**Calculated values of maximum atomic spin moment and volume per atom for crystals that contain aluminium**

The table below gives the maximum atomic spin moment and volume per atom for 10 crystals that contain aluminium. All values were obtained from PBE calculations carried out in VASP 6.6.1. PBE usually gives volumes slightly larger than measured, and so densities slightly too low.

```
crystal             max. spin moment of an atom (μB)  volume per atom (Å³)
La2MnAlO6 (R-3)                                 3.57                  11.7
Nb2AlCo (F-43m)                                 0.77                  15.5
AlCo4Si (P-6m2)                                 0.67                  11.1
V13Al9Fe8 (R3m)                                 0.48                  13.0
Al3In2CuO8 (Cm)                                 0.09                  11.4
HfV6Al6 (P6/mmm)                                0.00                  15.8
Al12FeNi (Amm2)                                 0.00                  15.2
YAl3Ni2 (P6/mmm)                                0.00                  15.9
Al2GaNi (P4_2/mnm)                              0.00                  15.8
ScAlNi (Amm2)                                   0.00                  15.6
```

Values of the volume per atom span the interval between 11.1 Å³, found for AlCo4Si, and 15.9 Å³, found for YAl3Ni2. In general, the volume per atom decreases as the maximum atomic spin moment increases, so that a larger maximum atomic spin moment mostly goes with a smaller volume per atom. This trend is not without exceptions. Nb2AlCo has a larger maximum atomic spin moment than Al3In2CuO8 (0.77 μB against 0.09 μB), yet its volume per atom is larger (15.5 Å³ against 11.4 Å³). A similar inversion also appears for La2MnAlO6 relative to AlCo4Si: its maximum atomic spin moment is larger (3.57 μB against 0.67 μB), while its volume per atom of 11.7 Å³ is larger than the value of 11.1 Å³ obtained for AlCo4Si. The 4 crystals that contain nickel have a mean volume per atom of 15.6 Å³, compared with 13.1 Å³ for the remaining crystals.